The table below lists the band gap, electron affinity and ionisation energy of 13 films that contain selenium, calculated with HSE06 in the unnamed plane-wave code. The calculations start from structures previously relaxed with PBEsol.

| crystal | crystal structure | film | band gap (eV) | electron affinity (eV) | ionisation energy (eV) |
|---|---|---|---|---|---|
| MgZn4Se4S(11-20) | R3m | 8.0 Å | 3.218 | 3.268 | 6.49 |
| Cd4Se3S(010) | Cm | 10.6 Å | 2.424 | 3.977 | 6.40 |
| Hg2TeSe(11-20) | P3m1 | 11.2 Å | 1.125 | 4.404 | 5.53 |
| Ga2HgSe2(010) | C2/m | 5.6 Å | 1.300 | 4.088 | 5.39 |
| ZnHgTeSe(11-20) | R3m | 4.3 Å | 2.412 | 3.438 | 5.85 |
| NaAuSe(11-20) | P6_3/mmc | 8.8 Å | 2.970 | 2.849 | 5.82 |
| Hg3SeS2(010) | Cm | 12.6 Å | 1.103 | 4.784 | 5.89 |
| CdPbSeS(11-20) | R3m | 6.3 Å | 2.358 | 3.443 | 5.80 |
| ZnHgSeS(11-20) | P3m1 | 4.0 Å | 2.935 | 3.480 | 6.42 |
| Ti2SeO3(001) | – | 9 Å, Se at the surface | 2.710 | 4.625 | 7.33 |
| MgZnSe2(11-20) | R3m | 8.2 Å | 3.325 | 3.287 | 6.61 |
| Cu4SeO(110) | P-43m | 6.6 Å | 1.648 | 4.157 | 5.81 |
| La2MgHfSeO5(11-20) | – | 11 Å, Se at the surface | 3.762 | 3.764 | 7.53 |

Across the table, the electron affinity is usually smaller where the band gap is larger. The tendency does not hold for Ti2SeO3(001) and Ga2HgSe2(010): Ti2SeO3(001) has the larger band gap of the two, 2.710 eV against 1.300 eV, but its electron affinity, 4.625 eV, is larger than that of Ga2HgSe2(010), 4.088 eV. Among these crystals, Hg3SeS2(010) shows the largest electron affinity (4.784 eV), while NaAuSe(11-20) shows the smallest (2.849 eV). The 4 crystals that contain zinc have a mean electron affinity of 3.368 eV, compared with 4.010 eV for the rest.